## Crystals of two elements: density and mean nearest-neighbour distance

The density and mean nearest-neighbour distance of 10 crystals of two elements were calculated with PBE in GPAW and are tabulated below. The mean atomic mass is not a calculated result but follows from the chemical formula.

\begin{tabular}{lrrrr}
\hline
crystal & structure & density (g/cm³) & mean atomic mass (u) & mean nearest-neighbour distance (Å) \\
\hline
B13C2 & R-3m & 2.4 & 11 & 1.638 \\
Si7Ge & Pm & 2.7 & 34 & 2.376 \\
NiP2 & Pnnm & 4.8 & 40 & 2.224 \\
ScCo2 & cubic Laves & 6.6 & 54 & 2.579 \\
ScNb & WC type & 5.6 & 69 & 3.065 \\
GeSe2 & Fdd2 & 3.8 & 77 & 2.396 \\
Ru11Mo & R32 & 12.0 & 101 & 2.652 \\
GaBi & wurtzite & 6.9 & 139 & 2.783 \\
PtRh & P4/mmm & 16.6 & 149 & 2.761 \\
ScHf5 & P-62m & 11.4 & 156 & 3.134 \\
\hline
\end{tabular}

Mean atomic mass and mean nearest-neighbour distance tend to rise together, a higher mean atomic mass mostly going with a larger mean nearest-neighbour distance. Ru11Mo departs from this: its mean atomic mass is higher than that of ScNb (101 u against 69 u), yet its mean nearest-neighbour distance is smaller (2.652 Å against 3.065 Å).